**Table of defect formation energy, maximum shift of a host atom, maximum atomic spin moment and gap between filled and empty levels for point defects in crystals that contain aluminium**

The table below lists the defect formation energy, maximum shift of a host atom, maximum atomic spin moment and gap between filled and empty levels of 12 point defects in crystals that contain aluminium, calculated with PBE in VASP 6.6.1.

\begin{tabular}{lrrrrrr}
\hline
crystal & crystal structure & defect & defect formation energy (eV) & max. shift of a host atom (Å) & max. spin moment of an atom (μB) & gap between filled and empty levels (eV) \\
\hline
AlN & wurtzite & Al vacancy, cell of 35 atoms & 9.1 & 0.22 & 0.417 & 0.4 \\
AlBN2 & R3m & B vacancy, cell of 27 atoms & 5.7 & 0.50 & 0.349 & 0.3 \\
Al2GaInN4 & Pm & N interstitial, cell of 33 atoms & 3.2 & 0.76 & 0.433 & 0.3 \\
Al6PN5 & Cm & Al vacancy (site 2 of 6), cell of 35 atoms & 1.9 & 0.55 & 0.396 & 0.2 \\
ScAlGa2N4 & P-42m & Ga interstitial, cell of 33 atoms & 5.5 & 1.13 & 0.111 & 0.2 \\
AlGaS3 & C2/m & S-on-Al antisite, cell of 30 atoms & 4.8 & 0.35 & 0.246 & 0.2 \\
Al2GaN3 & Cm & Ga vacancy (site 1 of 2), cell of 35 atoms & 7.1 & 0.17 & 0.436 & 0.1 \\
ScAlN2 & P3m1 & Cu interstitial, cell of 37 atoms & 4.0 & 0.20 & 0.145 & 0.1 \\
AlGa2InO6 & Cm & Ga vacancy (site 2 of 2), cell of 29 atoms & 8.9 & 0.20 & 0.635 & 0.1 \\
Al3GaP4 & P-43m & Al-on-P antisite, cell of 32 atoms & 4.1 & 0.18 & 0.160 & 0.0 \\
Sc6AlInN8 & Pmmm & Sc vacancy (site 3 of 3), cell of 31 atoms & 8.6 & 0.16 & 0.090 & 0.0 \\
MgAl2O4 & spinel & Mg vacancy, cell of 27 atoms & 8.5 & 0.12 & 0.381 & 0.0 \\
\hline
\end{tabular}

The gap between filled and empty levels and the maximum shift of a host atom broadly follow each other in this table: where one is larger, the other is mostly larger. Compare the Al vacancy in AlN and the Ga interstitial in ScAlGa2N4: the Al vacancy in AlN has a larger gap between filled and empty levels, 0.4 eV against 0.2 eV, and still its maximum shift of a host atom of 0.22 Å is smaller than the 1.13 Å of the Ga interstitial in ScAlGa2N4. The maximum shift of a host atom ranges from 0.12 Å for the Mg vacancy in MgAl2O4 to 1.13 Å for the Ga interstitial in ScAlGa2N4. Only neutral defects are considered, and any atom added or removed is exchanged with its pure element.